Listed below are 10 sheets that contain sulfur with their energy above the bulk, layer spacing and minimum direct gap. All values were computed with r2SCAN+D3(BJ)-ATM using the unnamed code.

| crystal | form | energy above the bulk (J/m²) | layer spacing (Å) | minimum direct gap (eV) |
|---|---|---|---|---|
| GaS | 2 layers | 0.2 | 7.8156 | 2.776 |
| BiSbS3 | 2 layers | 0.2 | 9.3384 | 1.112 |
| SnS2 | 5 layers | 0.2 | 6.0062 | 2.107 |
| ZrHfS4 | 3 layers | 0.3 | 5.9074 | 1.464 |
| ZrS3 | 2 layers | 0.3 | 8.9706 | 1.520 |
| MoSeS | 2 layers | 0.3 | 6.4957 | 1.636 |
| MoS2 | 2 layers | 0.3 | 6.2434 | 1.746 |
| NbReMoS6 | 2 layers | 0.3 | 6.2514 | 1.291 |
| WS2 | 3 layers | 0.3 | 6.2718 | 1.857 |
| V2Pd3S8 | 2 layers | 0.4 | 6.5738 | 1.579 |

Of the crystals listed, GaS has the largest minimum direct gap (2.776 eV) and BiSbS3 the smallest (1.112 eV). The minimum direct gap does not follow the energy above the bulk in any consistent way here.